## Table of electron affinity and ionisation energy for films that contain platinum

Below are electron affinity and ionisation energy of 7 films that contain platinum. All values were calculated with PBEsol using SIESTA. All geometries come from a prior relaxation with PBE.

```
crystal             crystal structure   film  electron affinity (eV)  ionisation energy (eV)
Zr2Pt2SiGe(11-20)                 R3m  8.7 Å                     3.6                   3.617
Ti3Pt3SiGe2(11-20)               P3m1  8.4 Å                     4.0                   4.031
HfPtGe2(100)                   Pmn2_1  3.9 Å                     4.0                   4.102
PtBiTe(001)                     P2_13  6.8 Å                     4.3                   4.561
Cs2PtI3Cl3(11-20)                 R3m  4.0 Å                     4.1                   5.613
CsKPtBr3Cl3(11-20)                R3m  7.5 Å                     4.7                   6.479
PdPtF6(11-20)                     R-3  7.9 Å                     7.7                   7.810
```

The electron affinity and the ionisation energy tend to increase together across the table. The trend breaks for PtBiTe(001) and Cs2PtI3Cl3(11-20). Although the electron affinity of PtBiTe(001) is larger, at 4.3 eV against 4.1 eV, its ionisation energy of 4.561 eV is lower than the 5.613 eV of Cs2PtI3Cl3(11-20). The 3 crystals that contain germanium have a mean electron affinity of 3.9 eV, the others one of 5.2 eV. The electron affinity is largest for PdPtF6(11-20) at 7.7 eV and smallest for Zr2Pt2SiGe(11-20) at 3.6 eV.